The table collects the calculated mean nearest-neighbour distance and surface energy of 7 films with (10-10) faces, obtained with PET-OMat-S as implemented in UPET.

```
crystal          crystal structure    film  mean nearest-neighbour distance (Å)  surface energy (J/m²)
ZrTaC2(10-10)                 R-3m   4.6 Å                                 2.10                   3.45
Be2Fe(10-10)              P6_3/mmc  10.8 Å                                 2.16                   2.93
FeCo8Ni3(10-10)              P-31m  11.1 Å                                 2.42                   2.51
CoNi(10-10)                   R-3m   4.2 Å                                 2.36                   2.40
Ni3Mo2P(10-10)            P6_3/mmc  12.2 Å                                 2.40                   2.34
Mn2P(10-10)                  P-62m  15.6 Å                                 2.32                   1.96
CoPd(10-10)                   R-3m   6.1 Å                                 2.48                   1.58
```

The highest surface energy in the table is found for ZrTaC2(10-10) (3.45 J/m²), and the lowest surface energy for CoPd(10-10) (1.58 J/m²). An inverse relation between surface energy and mean nearest-neighbour distance is seen: the crystals with a higher surface energy mostly show a smaller mean nearest-neighbour distance. One deviation is seen for FeCo8Ni3(10-10) compared with Mn2P(10-10): the surface energy is higher for FeCo8Ni3(10-10) (2.51 J/m²) than for Mn2P(10-10) (1.96 J/m²), whereas the mean nearest-neighbour distance of FeCo8Ni3(10-10) (2.42 Å) is larger than that of Mn2P(10-10) (2.32 Å).